## Calculated electron affinity and band gap for a set of films with (101) faces

The table below gives the electron affinity and band gap of 8 films with (101) faces, all calculated with r2SCAN in the unnamed plane-wave code.

| crystal | crystal structure | film | electron affinity (eV) | band gap (eV) |
|---|---|---|---|---|
| LaNbO4(101) | I4_1/a | 9.7 Å | 0.9 | 4.572 |
| Ba3Lu2O6(101) | I4/mmm | 8.4 Å | 1.1 | 3.081 |
| Sr3Al2O6(101) | I4/mmm | 11.0 Å | 1.8 | 2.815 |
| SiO2(101) | rutile | 9.0 Å | 2.3 | 4.979 |
| HfGeO4(101) | I4_1/a | 8.8 Å | 2.4 | 4.002 |
| ZrO2(101) | P4_2/nmc | 5.9 Å | 2.8 | 4.119 |
| SrAlGaS4(101) | P4/nbm | 9.2 Å | 3.2 | 3.009 |
| BiVO4(101) | I4_1/a | 4.7 Å | 3.4 | 3.487 |

The electron affinity is largest for BiVO4(101) (3.4 eV) and smallest for LaNbO4(101) (0.9 eV). Across these crystals, the electron affinity says little about the band gap.